### Ionisation energy and electron affinity of films that contain platinum

The following table gives calculated values of ionisation energy and electron affinity for 7 films that contain platinum. All calculations used PBEsol and were run in SIESTA. The geometries used here come from an earlier relaxation with PBE.

```
crystal             crystal structure    film  ionisation energy (eV)  electron affinity (eV)
Ti3Pt3SiGe2(11-20)               P3m1   8.4 Å                   4.031                    4.00
PtBiTe(001)                     P2_13   6.8 Å                   4.561                    4.28
CsKPtBr3Cl3(11-20)                R3m  15.0 Å                   6.512                    5.02
Cs2PtI3Cl3(11-20)                 R3m   4.0 Å                   5.613                    4.14
PdPtF6(11-20)                     R-3  10.5 Å                   7.941                    7.87
Zr2Pt2SiGe(11-20)                 R3m   8.7 Å                   3.617                    3.56
HfPtGe2(100)                   Pmn2_1   3.9 Å                   4.102                    4.04
```

The ionisation energy ranges from 3.617 eV for Zr2Pt2SiGe(11-20) to 7.941 eV for PdPtF6(11-20). The ionisation energy and the electron affinity tend to rise together: where the ionisation energy is higher, the electron affinity is usually larger too.

An exception: Cs2PtI3Cl3(11-20) has a higher ionisation energy than PtBiTe(001) (5.613 eV and 4.561 eV), but the electron affinity of Cs2PtI3Cl3(11-20), 4.14 eV, is smaller than that of PtBiTe(001), 4.28 eV. The mean ionisation energy is 3.917 eV over the 3 crystals that contain germanium and 6.157 eV over the rest.